### Crystals that contain selenium: density and isotopically pure lattice thermal conductivity at 300 K

This table holds density and isotopically pure lattice thermal conductivity at 300 K for 9 crystals that contain selenium. The values come from r2SCAN calculations in VASP 6.6.1. No calculation enters the mean atomic mass, which follows from the formula.

| crystal | structure | mean atomic mass (u) | density (g/cm³) | lattice thermal conductivity at 300 K, single isotopes (W/(m K)) |
|---|---|---|---|---|
| MgSe | P4_2/mnm | 51.64 | 3.14 | 10.8 |
| Rb2Se | antifluorite | 83.30 | 3.18 | 2.1 |
| MgZnSeS | R3m | 50.18 | 3.67 | 17.7 |
| Ca2MgSe3 | P-3m1 | 56.90 | 3.90 | 5.8 |
| MgZn2Se2S | Imm2 | 57.51 | 4.21 | 13.3 |
| Zn4SeS3 | P-43m | 54.58 | 4.46 | 21.4 |
| MgIn2Se4 | I-42m | 81.40 | 4.71 | 6.0 |
| ZnCdSeS | R3m | 72.21 | 4.99 | 10.7 |
| ZnHgSeS | R3m | 94.25 | 6.45 | 2.2 |

The highest isotopically pure lattice thermal conductivity at 300 K belongs to Zn4SeS3, the lowest to Rb2Se. Crystals with a higher isotopically pure lattice thermal conductivity at 300 K mostly have a lower mean atomic mass. Compare ZnCdSeS and Ca2MgSe3: the isotopically pure lattice thermal conductivity at 300 K is 10.7 W/(m K) against 5.8 W/(m K), the mean atomic mass 72.21 u against 56.90 u, so ZnCdSeS combines a higher isotopically pure lattice thermal conductivity at 300 K with a mean atomic mass that is higher.